# Crystals of three elements and their elastic constant C44, bulk modulus, elastic constant C13 and elastic constant C33

The table below lists the elastic constant C44, bulk modulus, elastic constant C13 and elastic constant C33 of 11 crystals of three elements, calculated with PBE in the unnamed code.

| crystal | structure | C44 (GPa) | bulk modulus (GPa) | C13 (GPa) | C33 (GPa) |
|---|---|---|---|---|---|
| Cd2TeS | P3m1 | 12 | 41.4 | 28.4 | 72 |
| ScPO4 | I-4 | 19 | 47.3 | 42.0 | 65 |
| AgPtSn2 | P-3m1 | 33 | 78.6 | 59.0 | 122 |
| SrPbCl4 | R-3m | 18 | 35.3 | 30.2 | 46 |
| In2CO | P3m1 | 38 | 96.0 | 66.5 | 121 |
| Si4Ge5Sn | I-4m2 | 58 | 66.7 | 42.0 | 117 |
| TiAlCo2 | P4/mmm | 107 | 172.9 | 131.9 | 252 |
| Ni6Sn2C | P-62m | 70 | 154.8 | 134.4 | 202 |
| InAlSb2 | R3m | 21 | 42.0 | 21.9 | 83 |
| BaEuSi4 | P-3m1 | 52 | 56.4 | 34.0 | 63 |
| Sc4GaN5 | I4/mmm | 156 | 196.0 | 121.0 | 353 |

On the whole, the bulk modulus follows the elastic constant C13, with a higher elastic constant C13 usually accompanied by a higher bulk modulus. Compared with InAlSb2, SrPbCl4 has the higher elastic constant C13 (30.2 GPa against 21.9 GPa), but its bulk modulus, 35.3 GPa, is lower than the 42.0 GPa of InAlSb2. Likewise, the pair of Ni6Sn2C and Sc4GaN5 does not follow the pattern, since Ni6Sn2C has the higher elastic constant C13 (134.4 GPa against 121.0 GPa) while its bulk modulus (154.8 GPa) is lower than that of Sc4GaN5 (196.0 GPa). The bulk modulus ranges from 35.3 GPa for SrPbCl4 to 196.0 GPa for Sc4GaN5.